## Calculated defect formation energy and maximum gap near the Fermi level of point defects in crystals that contain carbon

For 8 point defects in crystals that contain carbon I calculated the defect formation energy and maximum gap near the Fermi level with PBEsol, using ABINIT, and the following table sets out the results.

\begin{tabular}{lrrrr}
\hline
crystal & crystal structure & defect & defect formation energy (eV) & max. gap near the Fermi level (eV) \\
\hline
Ga2CS & R3m & Ga interstitial, cell of 29 atoms & 3.8 & 0.340 \\
Si2CO6 & C2 & H interstitial, cell of 37 atoms & 1.9 & 3.026 \\
Si4SnC5 & I-4 & Sn-on-Si antisite, cell of 30 atoms & 2.7 & 1.489 \\
SiC & P6\_3mc & Si-on-C antisite (site 1 of 3), cell of 48 atoms & 5.1 & 0.343 \\
ZrSiC2 & P3m1 & Si-on-Zr antisite (site 3 of 3), cell of 36 atoms & 0.0 & 0.283 \\
Si2SnC3 & P3m1 & C-on-Si antisite (site 2 of 2), cell of 54 atoms & 4.6 & 0.619 \\
TiSiC2 & P3m1 & Ti-on-Si antisite (site 2 of 2), −1.5\% biaxial strain in the (0001) plane, cell of 32 atoms & 0.7 & 1.012 \\
Si3PbC4 & Pmm2 & Cu interstitial, cell of 33 atoms & 4.2 & 0.913 \\
\hline
\end{tabular}

I can make out no clear relation between defect formation energy and maximum gap near the Fermi level in this table. Of the crystals in the table, the H interstitial in Si2CO6 has the largest maximum gap near the Fermi level (3.026 eV) and the Si-on-Zr antisite in ZrSiC2 the smallest (0.283 eV). All defects here carry no charge. Their energies assume that atoms are exchanged with the pure elements.